Substitution energy and density of states near the Fermi level in a set of point defects in crystals that contain tellurium

The table below lists the substitution energy and density of states near the Fermi level of 13 point defects in crystals that contain tellurium, as calculated with r2SCAN+D3(BJ) in VASP 6.6.1.

| crystal | crystal structure | defect | substitution energy (eV) | DOS within 0.4 eV of the Fermi level (states/eV per atom) |
|---|---|---|---|---|
| ZrSnTe4 | P-3m1 | In-doped, cell of 24 atoms | -0.17 | 0.33 |
| WMo2SnTe8 | Pm | Sb-doped, cell of 24 atoms | 0.72 | 0.44 |
| Sn2TeS3 | P3m1 | Cl-doped, cell of 24 atoms | -0.12 | 0.33 |
| TaW3Te2S6 | P3m1 | Sb-doped, cell of 36 atoms | 0.16 | 0.17 |
| ZrTe2 | CdI2 type | Ta-doped, cell of 27 atoms | 2.24 | 0.33 |
| Zr3TiTe7Se | P3m1 | Bi-doped, cell of 36 atoms | 1.65 | 0.41 |
| W3MoTe4S4 | Pm | P-doped, cell of 24 atoms | 1.25 | 0.23 |
| HfPtTe2Se2 | P3m1 | Bi-doped, cell of 24 atoms | 0.61 | 0.29 |
| TiSnTe2S2 | P3m1 | Sb-doped, cell of 24 atoms | 0.63 | 0.40 |
| Pt3Te4 | R-3m | I-doped, cell of 28 atoms | 0.47 | 0.32 |
| Hf3Te2S4 | P3m1 | Nb-doped, cell of 36 atoms | 2.65 | 0.27 |
| PtTe2 | CdI2 type | Bi-doped, cell of 27 atoms | 0.02 | 0.32 |
| NbTe2 | C2/m | In-doped, cell of 27 atoms | 2.38 | 0.45 |

The density of states near the Fermi level ranges from 0.17 states/eV per atom for Sb-doped TaW3Te2S6 to 0.45 states/eV per atom for In-doped NbTe2. In these data the substitution energy shows no consistent dependence on the density of states near the Fermi level.